The table lists the maximum atomic spin moment and gap between filled and empty levels of 10 point defects in crystals that contain oxygen, calculated with HSE06@PBE in GPAW 26.7.0. The crystal structures were relaxed beforehand with r2SCAN.

| crystal | crystal structure | defect | max. spin moment of an atom (μB) | gap between filled and empty levels (eV) |
|---|---|---|---|---|
| SiO2 | I-42d | F-doped, cell of 24 atoms | 0.16 | 0.9 |
| NbSbO4 | Pna2_1 | 25% Sn | 0.26 | 1.0 |
| Al4GeO8 | C2/m | Al interstitial, cell of 27 atoms | 0.16 | 1.2 |
| Li2ZrTeO6 | R3 | Te vacancy, cell of 39 atoms | 0.49 | 1.6 |
| YPO4 | I4_1/amd | P vacancy, cell of 35 atoms | 0.81 | 1.8 |
| HfO2 | P4_2/nmc | Hf vacancy, cell of 23 atoms | 0.43 | 1.9 |
| MgSiO3 | C2/c | Au-doped, cell of 40 atoms | 0.54 | 2.1 |
| Zr3HfO8 | Pmm2 | 12.5% N | 0.27 | 2.5 |
| NaNO2 | Imm2 | 25% C | 0.18 | 2.6 |
| KNbO3 | Amm2 | Nb vacancy, cell of 29 atoms | 0.24 | 2.8 |

At the two ends of the range in gap between filled and empty levels stand the Nb vacancy in KNbO3, with 2.8 eV, and F-doped SiO2, with 0.9 eV. No clear relation between gap between filled and empty levels and maximum atomic spin moment is apparent in this table.